Results for crystals that contain carbon: densities of states near the Fermi level

For 11 crystals that contain carbon, the densities of states near the Fermi level were calculated with RPBE, using GPAW 26.7.0. The values are collected below. These values rest on structures relaxed earlier with PBE. The mean atomic mass is read off the formula, so it does not depend on the calculations.

| crystal | structure | DOS within 0.2 eV of the Fermi level (states/eV per atom) | mean atomic mass (u) |
|---|---|---|---|
| HfC | rock salt | 0.14 | 95.25 |
| Si2GeC | P3m1 | 0.16 | 35.20 |
| Si5Ge2C3 | P3m1 | 0.21 | 32.17 |
| GeSn3C2 | P3m1 | 0.22 | 75.46 |
| Ge2Sn5C3 | P3m1 | 0.22 | 77.48 |
| MgTaOs2C4 | P4mm | 0.30 | 79.22 |
| TaSi3Ge2C2 | P3m1 | 0.36 | 54.31 |
| HfMoCN | R3m | 0.40 | 75.11 |
| Hf5TaC4 | P3m1 | 0.50 | 112.14 |
| Mn3SnC | Pm-3m | 0.80 | 59.11 |
| TiTaVC | R3m | 1.00 | 72.94 |

Knowing the density of states near the Fermi level of a crystal in this set says little about its mean atomic mass. Taking only the 5 crystals that contain germanium, the mean density of states near the Fermi level comes to 0.23 states/eV per atom, against 0.52 states/eV per atom for the remaining ones. Some of these crystals exist only on paper. Calculations like these do not show which of them can be made.